Computed Fermi velocity and density of states near the Fermi level of crystals that contain carbon

The table lists Fermi velocity and density of states near the Fermi level for 6 crystals that contain carbon, calculated at the PBE level with VASP 6.6.1. All crystal structures had been relaxed with PBEsol prior to these calculations.

| crystal | structure | mean Fermi velocity (×10⁵ m/s) | DOS within 0.2 eV of the Fermi level (states/eV per atom) |
|---|---|---|---|
| TaC | WC type | 3.749 | 0.806 |
| NbMnC2 | Amm2 | 3.626 | 0.510 |
| HfMoSiC | R3m | 3.693 | 0.406 |
| HfNbCN | P-6m2 | 6.015 | 0.385 |
| YC2 | I4/mmm | 9.338 | 0.255 |
| ZrTiC2 | R-3m | 5.530 | 0.151 |

The Fermi velocity is highest for YC2, at 9.338 ×10⁵ m/s, and lowest for NbMnC2, at 3.626 ×10⁵ m/s. A higher density of states near the Fermi level tends to go with a lower Fermi velocity. One departure: TaC exceeds NbMnC2 in density of states near the Fermi level (0.806 states/eV per atom against 0.510 states/eV per atom), while its Fermi velocity of 3.749 ×10⁵ m/s is higher than the 3.626 ×10⁵ m/s of NbMnC2.